### Band gap, formation energy and mean nearest-neighbour distance calculated for crystals of space group Pc that contain oxygen

Calculations with r2SCAN in the unnamed plane-wave code give the band gap, formation energy and mean nearest-neighbour distance of the 9 crystals of space group Pc that contain oxygen listed in the table below. The mean atomic mass needs no calculation of this kind, since the formula determines it.

| crystal | band gap (eV) | mean atomic mass (u) | formation energy (eV/atom) | mean nearest-neighbour distance (Å) |
|---|---|---|---|---|
| AlGaSiO5 | 4.7 | 25.6 | -2.81 | 1.71 |
| TaAsP4O10 | 2.2 | 33.7 | -1.77 | 1.64 |
| ZrVO4 | 0.4 | 34.4 | -3.15 | 1.89 |
| TaSbP4O10 | 2.1 | 36.7 | -1.79 | 1.66 |
| TaBiP4O10 | 1.7 | 42.1 | -1.80 | 1.67 |
| GeSnO4 | 3.3 | 42.6 | -1.59 | 1.81 |
| Y3InO6 | 4.3 | 47.8 | -3.31 | 2.20 |
| YIn3O6 | 2.5 | 52.9 | -2.31 | 2.15 |
| WMoO4 | 0.0 | 57.3 | -2.12 | 1.98 |

A higher mean atomic mass mostly goes together with a larger mean nearest-neighbour distance in this table, although some crystals depart from this. Compare TaSbP4O10 with AlGaSiO5. The mean atomic mass is 36.7 u for TaSbP4O10 and 25.6 u for AlGaSiO5, so that of TaSbP4O10 is higher. Even so, the mean nearest-neighbour distance of TaSbP4O10, 1.66 Å, is smaller than that of AlGaSiO5, 1.71 Å. Of all the crystals in the table, Y3InO6 has the largest mean nearest-neighbour distance, 2.20 Å, and TaAsP4O10 the smallest, 1.64 Å.